### Films with (11-20) faces: minimum direct gap, ionisation energy and electron affinity

Below are minimum direct gap, ionisation energy and electron affinity of 8 films with (11-20) faces, all computed with PBE+D3(BJ) in GPAW. All crystal structures had first been relaxed with PBEsol.

| crystal | crystal structure | film | minimum direct gap (eV) | ionisation energy (eV) | electron affinity (eV) |
|---|---|---|---|---|---|
| GaInBiSb(11-20) | R3m | 9.1 Å | 0.57 | 4.3 | 3.878 |
| Al2PN(11-20) | R3m | 8.6 Å | 0.98 | 5.0 | 4.287 |
| LiSbTe2(11-20) | R-3m | 4.3 Å | 1.50 | 4.4 | 3.156 |
| GeSn(11-20) | wurtzite | 6.5 Å, H-capped | 1.75 | 5.0 | 3.213 |
| AlGaO3(11-20) | R3c | 4.9 Å | 2.08 | 6.8 | 4.709 |
| SnC(11-20) | wurtzite | 10.7 Å, H-capped | 2.09 | 4.5 | 2.391 |
| Ca2BrCl3(11-20) | P-6m2 | 9.4 Å | 4.05 | 5.9 | 1.884 |
| RbKCl2(11-20) | R-3m | 9.0 Å | 4.35 | 5.7 | 1.395 |

The minimum direct gap is mostly smaller where the electron affinity is larger. AlGaO3(11-20) and GaInBiSb(11-20) break the pattern. The electron affinity of AlGaO3(11-20) is larger (4.709 eV against 3.878 eV), but its minimum direct gap is larger (2.08 eV against 0.57 eV). The largest minimum direct gap belongs to RbKCl2(11-20) (4.35 eV), the smallest to GaInBiSb(11-20) (0.57 eV).